Each of the 10 crystals that contain magnesium in the table was calculated with HISS in the unnamed plane-wave code, and the columns give the elastic constant C11, mean nearest-neighbour distance, Debye temperature and elastic constant C12 that came out.

```
crystal     structure  C11 (GPa)  mean nearest-neighbour distance (Å)  elastic Debye temperature (K)  C12 (GPa)
MgCu2SiSe4      I-42m       91.2                                2.355                          286.3         56
MgAg2SiSe4      I-42m       69.2                                2.410                          216.0         48
Mg2Sc6N         Fm-3m      107.7                                2.433                          492.5         46
MgS          wurtzite       93.5                                2.444                          381.7         51
Mg2Sc6O         Fm-3m      101.8                                2.445                          473.4         48
Mg2AlAgSe4      I-42m       71.7                                2.467                          245.3         47
Mg2GaAgTe4      I-42m       55.9                                2.685                          192.3         35
BaMgSi3         I-4m2       70.2                                2.804                          223.4         40
BaMgGa3         I-4m2       84.2                                2.837                          308.3         31
BaMgAl3         I-4m2       86.5                                2.899                          393.9         28
```

Sorted from the highest Debye temperature to the lowest Debye temperature, the list starts with Mg2Sc6N at 492.5 K and ends with Mg2GaAgTe4 at 192.3 K. There is a tendency in the table: a higher elastic constant C11 mostly comes with a higher Debye temperature. An example that breaks the trend is MgCu2SiSe4, which has a higher elastic constant C11 than BaMgGa3 (91.2 GPa and 84.2 GPa) but a Debye temperature that is lower (286.3 K and 308.3 K).